The Debye temperature, shear modulus, formation energy and elastic constant C44 of 14 crystals that contain ruthenium were calculated with PBEsol in VASP 6.6.1, and the results are collected in the following table.

\begin{tabular}{lrrrrr}
\hline
crystal & structure & elastic Debye temperature (K) & shear modulus (GPa) & formation energy (eV/atom) & C44 (GPa) \\
\hline
Pd3Ru & Cu3Au type & 390.72 & 99.03 & 0.20 & 136.82 \\
Co2RuMo & P4/mmm & 566.21 & 166.69 & -0.02 & 216.47 \\
TaAlRhRu & P4mm & 385.66 & 94.03 & -0.66 & 113.01 \\
PdRu & P4/mmm & 443.59 & 127.59 & 0.26 & 169.06 \\
Al8Pt3Ru5 & Pm-3m & 484.87 & 122.47 & -0.88 & 126.12 \\
HfRuTe & half-Heusler & 297.47 & 66.07 & -0.65 & 64.42 \\
PtRu3 & Cu3Au type & 515.11 & 210.39 & 0.06 & 254.73 \\
TiRu2Mo & P4/mmm & 456.65 & 111.21 & -0.27 & 120.01 \\
Pt3Ru3W2 & P-6m2 & 404.24 & 158.62 & -0.19 & 158.69 \\
Ti2RuC & P6\_3/mmc & 481.34 & 77.80 & -0.61 & 37.51 \\
PtRhRu2 & I4/mmm & 493.41 & 193.11 & 0.05 & 237.30 \\
TaRuN & P4/nmm & 503.41 & 165.81 & -0.69 & 144.62 \\
SrRu2As2 & I4/mmm & 309.43 & 47.85 & -0.67 & 42.40 \\
NbRuAs & half-Heusler & 372.08 & 71.49 & -0.48 & 82.73 \\
\hline
\end{tabular}

If we order the crystals by shear modulus, the elastic constant C44 mostly increases along the list, so a higher shear modulus tends to come with a higher elastic constant C44. A case that runs against it is Ti2RuC, whose shear modulus of 77.80 GPa exceeds the 66.07 GPa of HfRuTe, while its elastic constant C44 of 37.51 GPa is lower than the value for HfRuTe, 64.42 GPa. The elastic constant C44 ranges from 37.51 GPa for Ti2RuC up to 254.73 GPa for PtRu3. Averaging the elastic constant C44 over the 4 crystals that contain platinum gives 194.21 GPa, compared with 112.70 GPa for the rest.